Here we give calculated electron affinity and band gap for 9 single layers. All values come from SCAN runs in VASP 6.6.1. All crystal structures used here come from an earlier relaxation with r2SCAN+D3(BJ).

| crystal | electron affinity (eV) | band gap (eV) |
|---|---|---|
| PbI2 | 3.8 | 2.844 |
| MgAl2H8 | 2.8 | 5.362 |
| InSe | 4.3 | 1.917 |
| ZnI2 | 3.0 | 3.265 |
| HgPbTe2 | 4.9 | 0.435 |
| ZnCdBr2Cl2 | 3.4 | 4.159 |
| Bi2S3 | 5.3 | 1.345 |
| BiSb3Te3Se3 | 4.6 | 0.647 |
| GeSn2Se6 | 5.5 | 0.620 |

In this set, the electron affinity is largest for GeSn2Se6 (5.5 eV) and smallest for MgAl2H8 (2.8 eV). As the electron affinity rises, the band gap mostly drops, though not in every case. Compare ZnCdBr2Cl2 and ZnI2: ZnCdBr2Cl2 has the larger electron affinity, 3.4 eV against 3.0 eV, yet its band gap of 4.159 eV is larger than the 3.265 eV found for ZnI2. For the 3 crystals that contain selenium, the mean electron affinity is 4.8 eV, compared with 3.9 eV for all other entries.